**The longitudinal speed of sound, mean nearest-neighbour distance, density and bulk modulus of crystals of 5 elements**

The table below lists the longitudinal speed of sound, mean nearest-neighbour distance, density and bulk modulus of 8 crystals of 5 elements, all of which were calculated with PET-MAD-S 1.6 in UPET.

```
crystal,structure,longitudinal speed of sound (km/s),mean nearest-neighbour distance (Å),density (g/cm³),bulk modulus (GPa)
AlGa2Cd3Sb3Te3,Cm,3.579,2.709,5.41,42.0
CsRbNa2Be2F8,P3,3.744,1.841,3.05,29.6
Zn2Cd2TeSe2S,Pmm2,3.885,2.500,5.34,52.4
Zn2Ge2SbAsP2,P1,4.914,2.400,4.93,66.4
Ta4WMoC2N4,Cm,6.057,2.074,13.19,286.8
HfSi2Ge2SnN8,Pm,6.413,1.806,5.56,178.2
Ti2Ta2NbVSi12,C2,7.327,2.531,6.25,154.6
Y2Sc4AlGaN8,P1,8.135,2.134,5.02,172.5
```

Of all the entries, Ta4WMoC2N4 shows the highest bulk modulus, namely 286.8 GPa, and CsRbNa2Be2F8 the lowest, namely 29.6 GPa. In most cases, the crystals whose bulk modulus is higher are also those whose longitudinal speed of sound is higher. This tendency does not hold everywhere. Ta4WMoC2N4 has a higher bulk modulus than Ti2Ta2NbVSi12 (286.8 GPa against 154.6 GPa), yet its longitudinal speed of sound of 6.057 km/s is lower than the 7.327 km/s of Ti2Ta2NbVSi12. If we group together the 3 crystals that contain nitrogen, their mean bulk modulus comes to 212.5 GPa, while the other crystals average 69.0 GPa. It should be kept in mind that these calculations say nothing about whether every crystal listed can be synthesised, and some are known only from theory.